### Table: defect formation energy, outward shift of the neighbours and maximum shift of a host atom of point defects in crystals that contain zirconium

The table lists 18 point defects in crystals that contain zirconium together with their defect formation energy, outward shift of the neighbours and maximum shift of a host atom. All values were calculated with MACE-MPA-0 in MACE 0.3.16.

```json
[
  {"crystal": "BaZrO3", "crystal structure": "Cmmm", "defect": "Ba-on-Zr antisite, +0.8% biaxial strain in the (110) plane, cell of 30 atoms", "defect formation energy (eV)": 9.17, "mean outward shift of neighbours (Å)": 0.233, "max. shift of a host atom (Å)": 1.362},
  {"crystal": "ZrTiO4", "crystal structure": "I-4m2", "defect": "Zr vacancy, −1% biaxial strain in the (001) plane, cell of 29 atoms", "defect formation energy (eV)": 14.30, "mean outward shift of neighbours (Å)": 0.130, "max. shift of a host atom (Å)": 0.428},
  {"crystal": "ZrHf2NbO8", "crystal structure": "Amm2", "defect": "O vacancy (site 2 of 6), cell of 23 atoms", "defect formation energy (eV)": 5.40, "mean outward shift of neighbours (Å)": -0.321, "max. shift of a host atom (Å)": 0.329},
  {"crystal": "ZrNbO4", "crystal structure": "P-4m2", "defect": "O vacancy (4-fold site), −2.4% biaxial strain in the (001) plane, cell of 23 atoms", "defect formation energy (eV)": 4.30, "mean outward shift of neighbours (Å)": -0.323, "max. shift of a host atom (Å)": 0.327},
  {"crystal": "Zr3GeO8", "crystal structure": "I-42m", "defect": "Zr vacancy (8-fold site), cell of 47 atoms", "defect formation energy (eV)": 15.94, "mean outward shift of neighbours (Å)": 0.193, "max. shift of a host atom (Å)": 0.310},
  {"crystal": "ZrSi3Ge2N8", "crystal structure": "Pm", "defect": "N vacancy (site 1 of 8), cell of 41 atoms", "defect formation energy (eV)": 3.03, "mean outward shift of neighbours (Å)": -0.082, "max. shift of a host atom (Å)": 0.261},
  {"crystal": "Zr4WC5", "crystal structure": "R-3m", "defect": "C vacancy (site 3 of 3), cell of 29 atoms", "defect formation energy (eV)": -0.32, "mean outward shift of neighbours (Å)": 0.163, "max. shift of a host atom (Å)": 0.253},
  {"crystal": "ZrGeTe4", "crystal structure": "Cmc2_1", "defect": "Ge-on-Zr antisite, cell of 36 atoms", "defect formation energy (eV)": 3.27, "mean outward shift of neighbours (Å)": 0.066, "max. shift of a host atom (Å)": 0.241},
  {"crystal": "ZrCdN2", "crystal structure": "R-3m", "defect": "Cd-on-Zr antisite, cell of 28 atoms", "defect formation energy (eV)": 5.77, "mean outward shift of neighbours (Å)": 0.168, "max. shift of a host atom (Å)": 0.169},
  {"crystal": "Zr2TiN3", "crystal structure": "P2/m", "defect": "Ti vacancy, cell of 23 atoms", "defect formation energy (eV)": 2.68, "mean outward shift of neighbours (Å)": 0.136, "max. shift of a host atom (Å)": 0.154},
  {"crystal": "ZrTiPb2O6", "crystal structure": "Imm2", "defect": "Zr-on-Ti antisite, cell of 40 atoms", "defect formation energy (eV)": -0.52, "mean outward shift of neighbours (Å)": 0.089, "max. shift of a host atom (Å)": 0.133},
  {"crystal": "ZrHfSi2O8", "crystal structure": "I-4", "defect": "O vacancy (site 1 of 2), cell of 23 atoms", "defect formation energy (eV)": 5.79, "mean outward shift of neighbours (Å)": -0.133, "max. shift of a host atom (Å)": 0.133},
  {"crystal": "ZrHfTi2N4", "crystal structure": "I-4m2", "defect": "Ti vacancy (site 2 of 2), cell of 31 atoms", "defect formation energy (eV)": 2.60, "mean outward shift of neighbours (Å)": 0.097, "max. shift of a host atom (Å)": 0.100},
  {"crystal": "ZrTa4C5", "crystal structure": "R-3m", "defect": "Ta vacancy (site 2 of 2), cell of 29 atoms", "defect formation energy (eV)": 5.17, "mean outward shift of neighbours (Å)": 0.084, "max. shift of a host atom (Å)": 0.099},
  {"crystal": "ZrTa5C6", "crystal structure": "P-3m1", "defect": "C vacancy (site 2 of 3), cell of 35 atoms", "defect formation energy (eV)": 0.39, "mean outward shift of neighbours (Å)": 0.074, "max. shift of a host atom (Å)": 0.092},
  {"crystal": "ZrZn3Ni2", "crystal structure": "P6/mmm", "defect": "Zr vacancy, cell of 35 atoms", "defect formation energy (eV)": 3.51, "mean outward shift of neighbours (Å)": 0.013, "max. shift of a host atom (Å)": 0.091},
  {"crystal": "Zr3ZnCu2", "crystal structure": "Fd-3m", "defect": "Zn-on-Zr antisite, cell of 24 atoms", "defect formation energy (eV)": -0.02, "mean outward shift of neighbours (Å)": -0.046, "max. shift of a host atom (Å)": 0.086},
  {"crystal": "ZrTiSi4", "crystal structure": "F222", "defect": "Si vacancy (next to 9 Si, 2 Ti and 3 Zr), cell of 35 atoms", "defect formation energy (eV)": 1.85, "mean outward shift of neighbours (Å)": -0.013, "max. shift of a host atom (Å)": 0.077}
]
```

We find no clear trend connecting maximum shift of a host atom and outward shift of the neighbours for these crystals. For the outward shift of the neighbours, the two ends of the range are the Ba-on-Zr antisite in BaZrO3 and the O vacancy in ZrNbO4. The Ba-on-Zr antisite in BaZrO3 sits at the top with 0.233 Å, and the O vacancy in ZrNbO4 sits at the bottom with -0.323 Å. The defects are neutral. Their energies are for atoms exchanged with the pure elements.